**Films that contain zinc compared by electron affinity, ionisation energy and minimum direct gap**

PBE+D3 calculations in GPAW gave the electron affinity, ionisation energy and minimum direct gap listed here for 14 films that contain zinc. The crystal structures were relaxed beforehand with PBEsol.

```
crystal           crystal structure                     film  electron affinity (eV)  ionisation energy (eV)  minimum direct gap (eV)
ZnS(11-20)                 wurtzite                    3.8 Å                    2.88                   6.293                      3.4
Zn2TeSe(11-20)                 P3m1                    4.1 Å                    3.01                   5.750                      2.7
HgZnTe2(11-20)                 P3m1                    4.4 Å                    3.27                   5.399                      2.1
Zn2TeS(11-20)                  P3m1                    8.1 Å                    3.44                   5.464                      2.0
Zn3TeSe2(110)                     –  12 Å, Te at the surface                    3.52                   5.019                      1.5
ZnCl2(110)                    I-42d                    7.8 Å                    3.78                   7.656                      3.9
ZnSe(110)                         –  12 Å, Se at the surface                    3.81                   5.640                      1.8
Mg2ZnCdO4(11-20)               P3m1                    5.0 Å                    3.82                   5.642                      1.8
ZnSiN2(11-20)                  P3m1                    9.1 Å                    3.99                   5.113                      1.1
CdZnS2(11-20)                  P3m1                    9.8 Å                    4.06                   6.096                      2.0
ZnSnSbAs(110)                     –   9 Å, As at the surface                    4.41                   4.721                      0.7
ZnSnP2(110)                   I-42d                    7.9 Å                    4.47                   5.152                      1.1
ZnSnSbP(110)                      –    9 Å, P at the surface                    4.55                   4.872                      0.5
ZnGeAsP(11-20)                  R3m                    7.8 Å                    4.58                   5.006                      0.7
```

Where the minimum direct gap is larger, the ionisation energy tends to be higher too. HgZnTe2(11-20) goes against this: its minimum direct gap is larger than that of Mg2ZnCdO4(11-20) (2.1 eV against 1.8 eV), yet its ionisation energy is lower (5.399 eV against 5.642 eV). The 3 crystals that contain tin have a mean minimum direct gap of 0.8 eV, the others one of 2.1 eV.